# The minimum optical phonon frequency, density of states near the Fermi level, volume per atom and maximum zone-centre phonon frequency without LO shift of crystals that contain iridium from calculation

Below are the minimum optical phonon frequency, density of states near the Fermi level, volume per atom and maximum zone-centre phonon frequency without LO shift of 13 crystals that contain iridium, all calculated with r2SCAN using VASP.

```
crystal              min. optical phonon at Γ (cm⁻¹)  DOS within 0.2 eV of the Fermi level (states/eV per atom)  volume per atom (Å³)  max. phonon at Γ, no LO shift (cm⁻¹)
Ir2Si (P6_3/mmc)                             -169.72                                                      0.463                 13.66                                359.51
IrSe2 (rutile)                                -93.73                                                      1.131                 20.82                                282.90
ZrIr2 (cubic Laves)                           -86.07                                                      0.918                 16.84                                255.43
YIr2 (cubic Laves)                             55.53                                                      0.570                 17.92                                221.08
LaIrP (I4_1md)                                 80.63                                                      0.584                 20.65                                334.96
GaIr3 (Cu3Au type)                             80.91                                                      1.089                 14.30                                192.49
InIr3 (Cu3Au type)                             93.48                                                      0.983                 15.54                                201.83
Ba2IrO4 (I4/mmm)                               95.65                                                      0.512                 15.44                                573.26
TaIr3 (Cu3Au type)                            124.66                                                      0.318                 14.89                                178.84
Al2RhIr (P4/mmm)                              127.14                                                      0.242                 13.33                                431.17
PaIr3 (Cu3Au type)                            127.80                                                      0.446                 16.84                                167.81
MgIr2Ge (Heusler)                             143.61                                                      0.342                 14.11                                345.84
RhIr (P4/mmm)                                 167.90                                                      1.098                 14.02                                212.69
```

In this table, the maximum zone-centre phonon frequency without LO shift and the volume per atom show no clear relation. At the top of the maximum zone-centre phonon frequency without LO shift range is Ba2IrO4 with 573.26 cm⁻¹, and at the bottom is PaIr3 with 167.81 cm⁻¹.

A note on the table: I print imaginary phonon frequencies with a minus sign. If any row contains one, the structure is not stable in this form.